A table of crystals that contain barium with their bulk moduli

For 17 crystals that contain barium, the table gives the bulk moduli. These are calculated values, obtained with SevenNet-0+D3(BJ) in SevenNet. Note the difference in origin: the mean atomic mass follows from the formula, while the other values were calculated.

\begin{tabular}{lrrr}
\hline
crystal & structure & bulk modulus (GPa) & mean atomic mass (u) \\
\hline
BaLiH3 & cubic perovskite & 44.14 & 29.5 \\
BaSrF4 & Fd-3m & 60.75 & 50.2 \\
K2BaMgP2O8 & P-3m1 & 81.02 & 30.7 \\
BaSrCuO3 & Imm2 & 94.38 & 56.1 \\
Ba2AgSbO6 & I4/m & 97.46 & 60.0 \\
Ba3ZrPb2O9 & P-3m1 & 115.57 & 70.8 \\
BaZr2O5 & C2/m & 115.98 & 50.0 \\
Ba2Hf2S3O3 & Fmmm & 118.78 & 77.6 \\
Ba2HfPbO6 & P4/mmm & 130.68 & 75.6 \\
BaSi2O5 & C2/m & 136.40 & 34.2 \\
BaSnO3 & cubic perovskite & 138.80 & 60.8 \\
Ba4Zr2HfPbO12 & I4/mmm & 143.54 & 65.5 \\
Ba2ScNbO6 & Fm-3m & 145.66 & 50.9 \\
BaHfSO2 & P4/mmm & 148.26 & 76.0 \\
BaSrTiSnO6 & Pmmm & 155.72 & 48.8 \\
BaSrZr2O6 & Fm-3m & 160.71 & 50.3 \\
BaSrZrTiO6 & F-43m & 164.90 & 46.0 \\
\hline
\end{tabular}

Of all the crystals in the table, BaSrZrTiO6 has the highest bulk modulus, 164.90 GPa, and BaLiH3 the lowest, 44.14 GPa. For these crystals, the bulk modulus does not rise or fall in any regular way with the mean atomic mass. Take BaSrF4 and BaZr2O5: their mean atomic masses (50.2 u and 50.0 u) are close, while their bulk moduli (60.75 GPa and 115.98 GPa) are clearly apart.